Mean nearest-neighbour distance and density computed for crystals that contain phosphorus

For 12 crystals that contain phosphorus we calculated the mean nearest-neighbour distance and density with LDA, using Quantum ESPRESSO 7.5, and the results are collected in the table below.

```
crystal,structure,mean nearest-neighbour distance (Å),density (g/cm³)
TaP,I4_1md,2.495,11.60
Mo4As3P,C2,2.474,8.71
NbP,I4_1md,2.506,6.72
SnP,rock salt,2.740,6.04
Y5P2N3,R-3m,2.505,5.47
Ga3P2N,I-4m2,2.166,4.82
GaIn2P3,Imm2,2.398,4.75
GaIn2P3,P3m1,2.425,4.73
B2PN,P-3m1,1.902,3.68
Al3As2P,P3m1,2.394,3.36
PNO,I2_12_12_1,1.572,2.76
LiAlPCl,R3m,2.282,1.98
```

At one end of the range sits TaP, whose density is 11.60 g/cm³, and at the other end sits LiAlPCl, with 1.98 g/cm³. There is a general tendency for the density to be higher where the mean nearest-neighbour distance is larger. SnP and TaP run against this tendency. Although the mean nearest-neighbour distance of SnP is larger, 2.740 Å as against 2.495 Å, its density (6.04 g/cm³) is lower than that of TaP (11.60 g/cm³).